Density, density of states near the Fermi level and Fermi velocity for a set of crystals that contain zirconium

The table lists 14 crystals that contain zirconium with their density, density of states near the Fermi level and Fermi velocity. All values were calculated with LDA in SIESTA.

```
crystal    structure  density (g/cm³)  DOS within 0.2 eV of the Fermi level (states/eV per atom)  mean Fermi velocity (×10⁵ m/s)
ZrIr3     Cu3Au type           18.557                                                        0.7                           5.395
ZrHf3           Pmm2           12.387                                                        0.8                           3.200
ZrTaC2        P4/mmm           10.663                                                        0.3                           7.566
ZrRu       CsCl type            9.613                                                        0.3                           6.507
ZrInNi2      Heusler            9.127                                                        0.8                           3.394
Zr2Ag         I4/mmm            8.070                                                        0.6                           4.247
ZrNbN2         P-6m2            8.049                                                        0.4                           4.438
ZrCu         WC type            7.855                                                        0.9                           3.694
Zr2CN         P4/mmm            7.153                                                        0.2                           8.077
ScZrMnCo        P4mm            7.043                                                        0.9                           2.517
ZrVC2         P4/mmm            6.464                                                        0.5                           4.124
ZrTiN2           R3m            5.292                                                        0.4                           4.404
ZrAl            Cmcm            5.211                                                        0.8                           3.656
ZrAl3     Cu3Au type            4.349                                                        0.4                           7.213
```

We see no clear link between the Fermi velocity and the density in these data. The density ranges from 4.349 g/cm³ for ZrAl3 to 18.557 g/cm³ for ZrIr3.